Using Quantum ESPRESSO 7.5, the defect formation energy and maximum gap near the Fermi level were calculated at the PBEsol level for 8 lithium interstitials in crystals that contain oxygen, and the values are summarised in the following table.

\begin{tabular}{lrrrr}
\hline
crystal & crystal structure & defect & defect formation energy (eV) & max. gap near the Fermi level (eV) \\
\hline
LiTaO3 & R3c & Li interstitial, cell of 41 atoms & -0.3 & 3.5 \\
AlGaO3 & R3c & Li interstitial, cell of 41 atoms & 1.8 & 3.8 \\
MgZnAl4O8 & F-43m & Li interstitial, cell of 29 atoms & 3.2 & 4.3 \\
MgGa2O4 & R3m & Li interstitial, cell of 29 atoms & 1.2 & 2.5 \\
BaPbO3 & Imma & Li interstitial, cell of 31 atoms & -1.5 & 0.3 \\
SrTiO3 & I4/mcm & Li interstitial, cell of 41 atoms & 0.8 & 2.1 \\
ZnSnO3 & R32 & Li interstitial, cell of 41 atoms & -0.8 & 1.1 \\
Ba2ZrHfO6 & P4/mmm & Li interstitial, cell of 31 atoms & 1.8 & 3.4 \\
\hline
\end{tabular}

Crystals with a higher defect formation energy generally have a larger maximum gap near the Fermi level as well. This tendency is not without exceptions. The Li interstitial in MgGa2O4 has a higher defect formation energy than the Li interstitial in LiTaO3 (1.2 eV against -0.3 eV), yet its maximum gap near the Fermi level is smaller (2.5 eV against 3.5 eV). Values of the defect formation energy range from -1.5 eV for the Li interstitial in BaPbO3 to 3.2 eV for the Li interstitial in MgZnAl4O8.